## Computed maximum shift of a host atom and outward shift of the neighbours of point defects in crystals that contain aluminium

The maximum shift of a host atom and outward shift of the neighbours in the following table are calculated values. They were obtained with MACE-MPA-0 in MACE 0.3.16 for 12 point defects in crystals that contain aluminium.

| crystal | crystal structure | defect | max. shift of a host atom (Å) | mean outward shift of neighbours (Å) |
|---|---|---|---|---|
| TiAl6Mo | C2/m | Al vacancy (next to 8 Al, 3 Mo and 1 Ti), cell of 23 atoms | 0.190 | -0.1 |
| Al3GaAsP3 | Pmm2 | Al-on-P antisite (site 3 of 3), cell of 32 atoms | 0.190 | 0.2 |
| CeAl2 | cubic Laves | Ce vacancy, cell of 23 atoms | 0.112 | 0.0 |
| Al2SbAs | R3m | As-on-Al antisite (next to 3 As and 1 Sb), cell of 28 atoms | 0.119 | 0.1 |
| LaYAl2O6 | Imm2 | Y-on-La antisite, cell of 60 atoms | 0.118 | 0.0 |
| Al4Ga4As3P5 | Cm | As-on-P antisite (site 1 of 5), cell of 32 atoms | 0.084 | 0.1 |
| Al4Ga4AsP7 | P3m1 | Al vacancy (site 2 of 4), cell of 47 atoms | 0.214 | -0.1 |
| Y2Al3N5 | R-3m | Y vacancy, cell of 39 atoms | 0.148 | 0.1 |
| AlGaAsP | Pmm2 | Ga vacancy, cell of 31 atoms | 0.433 | -0.2 |
| AlGa4InP6 | P3m1 | P vacancy (site 1 of 6), cell of 35 atoms | 0.455 | -0.4 |
| Al5CuWMo | P4/mmm | Al-on-W antisite, cell of 32 atoms | 0.073 | 0.0 |
| AlGa2As2P | Imm2 | P vacancy, cell of 29 atoms | 0.416 | -0.3 |

Of all crystals in the table, the P vacancy in AlGa4InP6 has the largest maximum shift of a host atom (0.455 Å), and the Al-on-W antisite in Al5CuWMo has the smallest maximum shift of a host atom (0.073 Å). If you compare the outward shift of the neighbours and the maximum shift of a host atom column, you will see that a larger outward shift of the neighbours mostly goes with a smaller maximum shift of a host atom. The Al-on-P antisite in Al3GaAsP3 and the Al-on-W antisite in Al5CuWMo go against this tendency. The outward shift of the neighbours is 0.2 Å for the Al-on-P antisite in Al3GaAsP3 and 0.0 Å for the Al-on-W antisite in Al5CuWMo, so it is larger for the Al-on-P antisite in Al3GaAsP3, but the maximum shift of a host atom of the Al-on-P antisite in Al3GaAsP3 is larger: 0.190 Å compared with 0.073 Å. Among the crystals in the table, 6 contain gallium. Their mean maximum shift of a host atom is 0.299 Å, compared with 0.127 Å for all others.